# Computed mean nearest-neighbour distance and band gap of crystals that contain silver

For 8 crystals that contain silver, the mean nearest-neighbour distance and band gap listed in the table are results of calculations carried out with Quantum ESPRESSO 7.5 at the PBE+D3 level.

| crystal | mean nearest-neighbour distance (Å) | band gap (eV) |
|---|---|---|
| Cs2AgSbCl6 (Fm-3m) | 2.902 | 1.3 |
| CsKAgSbCl6 (F-43m) | 2.881 | 1.3 |
| AgCl (rock salt) | 2.763 | 0.9 |
| AgBr (rock salt) | 2.871 | 0.7 |
| AgI (rock salt) | 3.033 | 0.6 |
| Cs2InAgBr6 (Fm-3m) | 2.977 | 0.2 |
| CsRbInAgBr6 (F-43m) | 2.963 | 0.2 |
| AgBi2 (P6/mmm) | 3.184 | 0.0 |

The data suggest that the mean nearest-neighbour distance is generally smaller in crystals whose band gap is larger. A counterexample is provided by Cs2AgSbCl6, whose band gap is larger than that of AgBr (1.3 eV against 0.7 eV) while its mean nearest-neighbour distance is larger (2.902 Å against 2.871 Å).